**Nitrogen-doped crystals that contain boron: distance to the site's neighbours and substitution energy**

For 6 nitrogen-doped crystals that contain boron, the distance to the site's neighbours and substitution energy were calculated with PET-OMat-S in UPET and are given below.

| crystal | crystal structure | defect | mean distance to neighbours (Å) | substitution energy (eV) |
|---|---|---|---|---|
| Sc3InB | Pm-3m | N-doped, cell of 35 atoms | 2.275 | -4.1 |
| LaB4C2 | Amm2 | N-doped, cell of 28 atoms | 1.929 | -1.0 |
| SiB3 | Imma | N-doped, cell of 32 atoms | 1.836 | 1.9 |
| MnB2 | P6/mmm | N-doped, cell of 24 atoms | 1.585 | 2.0 |
| LaB6 | Pm-3m | N-doped, cell of 28 atoms | 1.692 | 2.3 |
| HfB2 | P6/mmm | N-doped, cell of 24 atoms | 1.819 | 3.0 |

In the table, N-doped MnB2 has the smallest distance to the site's neighbours, 1.585 Å, and N-doped Sc3InB the largest, 2.275 Å. Across the table, the distance to the site's neighbours largely falls as the substitution energy rises. The trend does not hold for N-doped HfB2 compared with N-doped MnB2. With a substitution energy of 3.0 eV against 2.0 eV, N-doped HfB2 still has the larger distance to the site's neighbours, 1.819 Å against 1.585 Å.

Defect energies are for neutral defects, with atoms exchanged against the pure elements.